# Crystals that contain indium: minimum optical phonon frequency and maximum zone-centre phonon frequency without LO shift

MACE-MPA-0 calculations in MACE 0.3.16 supplied the minimum optical phonon frequency and maximum zone-centre phonon frequency without LO shift of the 11 crystals that contain indium in the following table. Only the mean atomic mass is not a computed value. It is given by the formula of each crystal.

```
crystal              mean atomic mass (u)  min. optical phonon at Γ (cm⁻¹)  max. phonon at Γ, no LO shift (cm⁻¹)
Al2Ga3InAs6 (P31m)                  68.96                               59                                 338.3
Al2InSb3 (I-4m2)                    89.01                               52                                 288.9
Al3In3Co2Au2 (Pm)                   93.72                               43                                 299.9
CaInAgSe3 (Cm)                      83.28                               23                                 208.8
YGa4InN6 (P3m1)                     47.22                               18                                 654.5
GaInTeSe (Fmmm)                     97.78                              -42                                 239.3
Sc2GaInN4 (I4/mmm)                  41.31                              -95                                 486.2
Y2InBN4 (Cm)                        44.93                             -122                                1593.0
La3Zr3In2C2 (P-4m2)                 94.41                             -240                                 443.1
TaInGe2O6 (Fm-3m)                   53.70                             -248                                 872.7
Ga3In4BN8 (Pm)                      49.46                             -467                                 903.2
```

The minimum optical phonon frequency and the maximum zone-centre phonon frequency without LO shift broadly run against each other: crystals whose minimum optical phonon frequency is higher mostly have a lower maximum zone-centre phonon frequency without LO shift. A departure from this is found for Al2Ga3InAs6 and CaInAgSe3. Although the minimum optical phonon frequency of Al2Ga3InAs6 is higher (59 cm⁻¹ versus 23 cm⁻¹), its maximum zone-centre phonon frequency without LO shift is higher (338.3 cm⁻¹ versus 208.8 cm⁻¹). Any negative phonon frequency in the table is to be read as an imaginary frequency. It indicates that the structure is unstable in this form.